# Values of gap between filled and empty levels and substitution energy in point defects in crystals that contain oxygen

The following table gives calculated gap between filled and empty levels and substitution energy for 9 point defects in crystals that contain oxygen. The calculations used r2SCAN as implemented in VASP 6.6.1.

\begin{tabular}{lrrrr}
\hline
crystal & crystal structure & defect & gap between filled and empty levels (eV) & substitution energy (eV) \\
\hline
KNO3 & R3m & Na-doped, cell of 35 atoms & 3.46 & 0.5 \\
Na3ClO & Pm-3m & Br-doped, cell of 40 atoms & 2.69 & 0.2 \\
YCuO2 & R-3m & Co-doped, cell of 28 atoms & 2.31 & 0.3 \\
Zr3HfO8 & Amm2 & Y-doped, cell of 24 atoms & 0.00 & 2.4 \\
Mg2Zn3O5 & R3m & Li-doped, cell of 30 atoms & 0.00 & 0.9 \\
Sr2NbAlO6 & Fm-3m & Zn-doped, cell of 40 atoms & 0.00 & 6.6 \\
ZnGa2O4 & spinel & Bi-doped, cell of 28 atoms & 0.00 & 4.7 \\
AlAgO2 & Pna2\_1 & Pb-doped, cell of 32 atoms & 0.00 & 7.1 \\
GaAgO2 & Pna2\_1 & Pb-doped, cell of 32 atoms & 0.00 & 3.4 \\
\hline
\end{tabular}

- A larger gap between filled and empty levels tends to go with a lower substitution energy, although not in every case.
- One departure from the trend concerns Na-doped KNO3 and Br-doped Na3ClO. The gap between filled and empty levels is 3.46 eV for Na-doped KNO3 and 2.69 eV for Br-doped Na3ClO, while the substitution energy is 0.5 eV and 0.2 eV respectively, so the substitution energy of Na-doped KNO3 is higher.
- Pb-doped AlAgO2 shows the highest substitution energy in the table (7.1 eV), while Br-doped Na3ClO shows the lowest substitution energy (0.2 eV).

The defects considered carry no charge, and the reference for their energies is exchange of atoms with the pure elements.